We calculated the maximum gap near the Fermi level and change in volume per atom of 12 point defects in crystals that contain molybdenum with r2SCAN, using the unnamed plane-wave code. The results are collected in the table.

| crystal | crystal structure | defect | max. gap near the Fermi level (eV) | change in volume (%) |
|---|---|---|---|---|
| Na2MoO4 | spinel | Ta-doped, cell of 56 atoms | 4.62 | 0.640 |
| BaMoO4 | I4_1/a | 12.5% Sr | 4.45 | -1.602 |
| CaMoO4 | I4_1/a | Na-doped, cell of 48 atoms | 3.71 | 0.155 |
| SrMoO4 | I4_1/a | Ti-doped, cell of 24 atoms | 3.01 | 0.503 |
| Ba2CaMoO6 | I4/m | La-doped, cell of 30 atoms | 2.43 | -0.927 |
| CaMo2PbO8 | I-4 | 12.5% Cl | 1.88 | 11.916 |
| Mo3Se4 | R-3 | W-doped, cell of 28 atoms | 1.23 | -0.097 |
| Ba3MoO6 | C2/m | P-doped, cell of 30 atoms | 1.09 | 4.512 |
| NiMoO4 | P2/c | Cr-doped, cell of 24 atoms | 1.07 | -0.364 |
| WMoO6 | P4/mmm | Nb-doped, cell of 32 atoms | 0.49 | 1.304 |
| Mo3Te4 | R-3 | Mn-doped, cell of 28 atoms | 0.45 | -1.554 |
| W3MoO12 | P4 | Nb-doped, cell of 32 atoms | 0.37 | 4.739 |

For this set of crystals, the maximum gap near the Fermi level and the change in volume per atom appear to vary independently of each other. The largest change in volume per atom in the table belongs to CaMo2PbO8 with 12.5% Cl, at 11.916 %. The smallest belongs to BaMoO4 with 12.5% Sr, at -1.602 %.